I calculated the effective electron mass, band gap and effective hole mass of 12 crystals of space group P-43m with r2SCAN. The program used was GPAW 26.7.0. The results are collected in the table. The mean atomic mass follows from the formula alone. No calculation was needed for it.

| crystal | electron mass (mₑ) | band gap (eV) | hole mass (mₑ) | mean atomic mass (u) |
|---|---|---|---|---|
| B4As3N | 0.30 | 0.300 | 0.240 | 35 |
| Hg3PbSe4 | 0.40 | 0.506 | 1.405 | 141 |
| Si5Sn3 | 0.18 | 0.693 | 0.162 | 62 |
| GaB3As4 | 0.26 | 0.696 | 0.198 | 50 |
| Ga3BAs4 | 0.22 | 0.815 | 0.172 | 65 |
| Ti3SiC4 | 0.78 | 1.022 | 1.325 | 27 |
| Hf4CoIr3Sb4 | 1.71 | 1.332 | 0.335 | 153 |
| Al4As3P | 0.30 | 1.714 | 0.287 | 45 |
| TaCu3Se4 | 1.06 | 1.777 | 0.648 | 86 |
| Mg4TeSe3 | 0.26 | 2.712 | 0.538 | 58 |
| BaNa3LuSe4 | 0.32 | 2.863 | 1.269 | 77 |
| Al3BN4 | 0.46 | 4.013 | 0.754 | 18 |

The effective hole mass ranges from 0.162 mₑ for Si5Sn3 to 1.405 mₑ for Hg3PbSe4. Most crystals with a larger effective hole mass also show a larger effective electron mass. This does not have to hold for every pair. One exception can be seen when Hg3PbSe4 is compared with Hf4CoIr3Sb4. Hg3PbSe4 has the larger effective hole mass, 1.405 mₑ against 0.335 mₑ. But its effective electron mass is smaller, 0.40 mₑ against 1.71 mₑ.